Outward shift of the neighbours, defect formation energy and maximum shift of a host atom calculated for point defects in crystals that contain silicon

The table gives the outward shift of the neighbours, defect formation energy and maximum shift of a host atom calculated for 10 point defects in crystals that contain silicon. The calculations were performed with UPET 0.3.1 at the PET-OMat-S level.

```
crystal   crystal structure                                                      defect  mean outward shift of neighbours (Å)  defect formation energy (eV)  max. shift of a host atom (Å)
TiSi5C6                P3m1            Si-on-C antisite (site 4 of 6), cell of 48 atoms                                   0.3                          3.62                            0.3
Si11Ge5                  Pm                  Ge vacancy (site 4 of 5), cell of 31 atoms                                  -0.2                          3.40                            0.6
Si7Ge5                 P3m1                  Si vacancy (site 4 of 7), cell of 47 atoms                                  -0.1                          3.20                            0.5
Si5Ge2                   Cm                 Si vacancy (site 1 of 10), cell of 27 atoms                                  -0.6                          3.05                            2.0
Ca2Si3C                 R32  Ca vacancy (next to 2 C, 6 Ca and 12 Si), cell of 23 atoms                                   0.0                          2.18                            0.2
CoNi3Si8               Pmmm                 Si vacancy (next to 4 Ni), cell of 23 atoms                                   0.0                          1.35                            0.0
CoSi2              fluorite                                Co vacancy, cell of 23 atoms                                   0.0                          1.03                            0.0
Hf3Si3P8                 C2            P-on-Si antisite (4-fold site), cell of 28 atoms                                  -0.1                          0.42                            0.1
Si3Ge2Sn               P3m1                         Ge-on-Sn antisite, cell of 24 atoms                                  -0.1                         -0.35                            0.1
TaNiSi         half-Heusler                                Ta vacancy, cell of 23 atoms                                   0.1                         -1.08                            0.1
```

The highest defect formation energy in the table is found for the Si-on-C antisite in TiSi5C6 (3.62 eV), and the lowest for the Ta vacancy in TaNiSi (-1.08 eV). A larger maximum shift of a host atom is generally accompanied by a higher defect formation energy, although the trend is not strict. An exception is found for the Si vacancy in Si5Ge2 and the Si-on-C antisite in TiSi5C6. The maximum shift of a host atom of the Si vacancy in Si5Ge2 is larger (2.0 Å against 0.3 Å), yet its defect formation energy is lower (3.05 eV against 3.62 eV).